# The ionisation energy, minimum direct gap and electron affinity of sheets that contain tellurium

The table below collects the ionisation energy, minimum direct gap and electron affinity of 9 sheets that contain tellurium, all of which were calculated with r2SCAN in VASP. Structural relaxation had been performed earlier with r2SCAN+D3(BJ), and the resulting crystal structures were used as they were.

```
crystal                       form  ionisation energy (eV)  minimum direct gap (eV)  electron affinity (eV)
Bi2Te2S               single layer                    5.65                      1.5                    4.43
Bi2Sb4Te3Se6          single layer                    5.61                      1.2                    4.62
Bi2TeSe2      parallel, Se over Te                    5.82                      1.1                    4.73
BiSb5Te9              single layer                    5.12                      1.0                    4.19
Sb4Te5Se              single layer                    5.01                      1.0                    4.25
Bi2Te2Se                  3 layers                    5.28                      0.7                    4.58
AsPTe3                    3 layers                    4.57                      0.7                    4.14
Sb2Te3                    3 layers                    4.74                      0.5                    4.25
Hf2TeSeS2             single layer                    5.17                      0.3                    5.00
```

Looking across the table, the ionisation energy is mostly higher where the electron affinity is larger, even if this does not hold for every pair of crystals. Hf2TeSeS2 runs against this tendency: its electron affinity of 5.00 eV is larger than that of Bi2Te2S (4.43 eV), yet its ionisation energy, 5.17 eV, is lower than the 5.65 eV found for Bi2Te2S. Within this set, Bi2TeSe2 has the highest ionisation energy, at 5.82 eV, whereas AsPTe3 has the lowest ionisation energy, at 4.57 eV.